I calculated the elastic constant C12, longitudinal speed of sound and density of 10 crystals that contain lead with vdW-DF-cx, using SIESTA, and put the results in the table below.

| crystal | structure | C12 (GPa) | longitudinal speed of sound (km/s) | density (g/cm³) |
|---|---|---|---|---|
| PbTe | rock salt | 5 | 3.180 | 8.085 |
| Sr3PbO | Pm-3m | 23 | 4.090 | 5.980 |
| Ba3PbO | Pm-3m | 23 | 3.459 | 6.553 |
| GePbSeS | R3m | 27 | 3.957 | 6.612 |
| Mg2Pb | antifluorite | 27 | 3.821 | 5.190 |
| Ca3PbO | Pm-3m | 29 | 4.936 | 5.107 |
| Sn2PbSe2S | P3m1 | 29 | 3.881 | 6.476 |
| HgPbTe2 | R-3m | 40 | 2.789 | 8.943 |
| YPb3 | Cu3Au type | 52 | 2.614 | 10.418 |
| YPbPTe | P4/mmm | 64 | 4.092 | 6.700 |

Ca3PbO has the highest longitudinal speed of sound in the table at 4.936 km/s, and YPb3 has the lowest longitudinal speed of sound at 2.614 km/s. Crystals with a higher density mostly have a lower longitudinal speed of sound, though not in every case. It doesn't hold for every pair. For YPbPTe I get a density of 6.700 g/cm³ and a longitudinal speed of sound of 4.092 km/s, for Mg2Pb a density of 5.190 g/cm³ and a longitudinal speed of sound of 3.821 km/s, so YPbPTe has the higher density but its longitudinal speed of sound is higher.